The table below lists minimum direct gap and mean nearest-neighbour distance for 11 crystals of space group P2, calculated with PBE in VASP.

| crystal | minimum direct gap (eV) | mean nearest-neighbour distance (Å) |
|---|---|---|
| HfSiO4 | 4.804 | 1.7172 |
| ZrSn3O8 | 2.175 | 2.0628 |
| HfSiGeS6 | 1.526 | 2.1981 |
| ZrSiSnO6 | 3.476 | 1.7750 |
| ZrHfSi2O8 | 4.014 | 1.8238 |
| AlAgMo2O8 | 1.088 | 1.8712 |
| YTaNbAlO8 | 3.518 | 1.9405 |
| LiAlW2O8 | 3.146 | 1.8740 |
| ZrSiGeS6 | 1.411 | 2.1988 |
| Hf2SiPbO8 | 1.995 | 1.9282 |
| TiSiSe4 | 0.527 | 2.3197 |

Of all entries, HfSiO4 shows the largest minimum direct gap (4.804 eV) and TiSiSe4 the smallest (0.527 eV). Broadly, a larger mean nearest-neighbour distance comes with a smaller minimum direct gap in this table, although the pattern is not strict. For ZrSn3O8 and AlAgMo2O8 the order is different: ZrSn3O8 has the larger mean nearest-neighbour distance (2.0628 Å versus 1.8712 Å), while its minimum direct gap (2.175 eV) is larger than that of AlAgMo2O8 (1.088 eV). Among the 8 crystals that contain oxygen, the mean minimum direct gap is 3.027 eV, compared with 1.155 eV for the remaining ones. AlAgMo2O8 and LiAlW2O8 have nearly the same mean nearest-neighbour distance (1.8712 Å and 1.8740 Å), but their minimum direct gaps differ clearly, 1.088 eV against 3.146 eV.